### Crystals of space group P4/mmm that contain tungsten: lattice parameter a, formation energy and density

This table gives calculated values of the lattice parameter a, formation energy and density for 8 crystals of space group P4/mmm that contain tungsten. The calculations used r2SCAN+rVV10 as implemented in the unnamed code. Mean atomic masses are given for reference. They follow from the chemical formulas and are not results of the calculations.

| crystal | a (Å) | formation energy (eV/atom) | mean atomic mass (u) | density (g/cm³) |
|---|---|---|---|---|
| Ti2AlW | 3.241 | -0.2975 | 77 | 7.96 |
| Ti2NiW | 3.106 | -0.1873 | 85 | 9.64 |
| Ti2CuW | 3.167 | -0.0513 | 86 | 9.48 |
| Ti2InW | 3.285 | -0.2343 | 99 | 9.50 |
| AlRh2W | 2.815 | -0.6389 | 104 | 12.55 |
| CuW | 2.676 | 0.3957 | 124 | 15.13 |
| RhW | 2.728 | -0.1581 | 143 | 16.40 |
| IrW | 2.750 | -0.2900 | 188 | 21.14 |

On the whole, the crystals whose lattice parameter a is larger are those whose density is lower. One counterexample is IrW, whose lattice parameter a of 2.750 Å is larger than that of CuW (2.676 Å), although its density, 21.14 g/cm³, is higher than the 15.13 g/cm³ of CuW. Of the crystals in the table, Ti2InW has the largest lattice parameter a at 3.285 Å, and CuW has the smallest, at 2.676 Å. On average, the lattice parameter a is 3.200 Å for the 4 crystals that contain titanium and 2.742 Å for the rest.